# Crystals that contain calcium: density and formation energy

Here you find 18 crystals that contain calcium with their density and formation energy, all calculated with SevenNet-0 using SevenNet 0.13.0.

| crystal | structure | density (g/cm³) | formation energy (eV/atom) |
|---|---|---|---|
| Ca3LaTa3O12 | R3m | 6.7 | -3.0666 |
| SrCa6Sn | P4/mmm | 2.4 | -0.1848 |
| Ca2Sc2O5 | Ima2 | 3.3 | -3.2625 |
| SrCaRu2O6 | Imm2 | 5.8 | -1.8020 |
| CaMg3Se4 | Pm-3m | 4.0 | -1.3846 |
| Ba2Ca2LiMg3Zn4 | Pm | 3.6 | -0.1528 |
| BaCaZr2O6 | Amm2 | 5.0 | -3.2025 |
| Ca2TaInO6 | P4/mmm | 5.7 | -2.5263 |
| Ca2SiO4 | I4/mmm | 3.8 | -2.9281 |
| CaNb2Sn3O9 | P-3m1 | 5.1 | -2.0194 |
| CsCaH3 | cubic perovskite | 3.0 | -0.4197 |
| CaZn2 | P6/mmm | 4.3 | -0.2877 |
| Ca2ScRuO6 | C2/m | 4.3 | -2.4941 |
| Ca2HfRuO6 | P4/mmm | 5.8 | -2.4712 |
| Ca2Ta2O7 | Fd-3m | 6.3 | -3.0790 |
| CaSnS2 | R-3m | 3.7 | -1.2125 |
| SrCaRe2Bi4 | P4mm | 10.2 | 0.0296 |
| CaZrAl2O6 | P4/mmm | 4.6 | -2.9280 |

Sorting the table by density does not bring the formation energy values into any recognizable order. Among the 3 crystals that contain tantalum, the density averages 6.2 g/cm³. The remaining crystals average 4.6 g/cm³.